Calculated surface energy relative to the bulk and H2, electron affinity and minimum direct gap for films that contain silicon

The following table gives surface energy relative to the bulk and H2, electron affinity and minimum direct gap for 8 films that contain silicon, as calculated by SIESTA at the PBE level.

```
crystal        crystal structure              film  surface energy against bulk and H2 (J/m²)  electron affinity (eV)  minimum direct gap (eV)
SiC(110)             zinc blende   6.2 Å, H-capped                                      −0.18                    2.67                      2.5
SiGe3(11-20)                 R3m   6.0 Å, H-capped                                       0.18                    3.17                      1.6
Si2Ge(001)                  C2/m  10.1 Å, H-capped                                       0.21                    3.52                      1.5
SiSn(110)            zinc blende   8.5 Å, H-capped                                       0.21                    3.39                      1.3
Si2Sn(11-20)                P3m1   8.3 Å, H-capped                                       0.06                    3.36                      1.3
SiGe(11-20)                 R-3m   7.9 Å, H-capped                                       0.13                    3.43                      1.2
Si3GeSn2(010)                 Cm   8.2 Å, H-capped                                       0.07                    3.54                      1.0
Si2Ge3Sn(100)              I-4m2   8.1 Å, H-capped                                       0.15                    3.45                      1.0
```

Crystals that contain tin (4 entries) have a mean minimum direct gap of 1.1 eV, the others one of 1.7 eV. Electron affinity and minimum direct gap tend to move in opposite directions across the table. The tendency does not hold for Si2Ge(001) compared with SiGe(11-20). Although Si2Ge(001) has the larger electron affinity (3.52 eV, against 3.43 eV for SiGe(11-20)), its minimum direct gap of 1.5 eV is larger than the 1.2 eV of SiGe(11-20).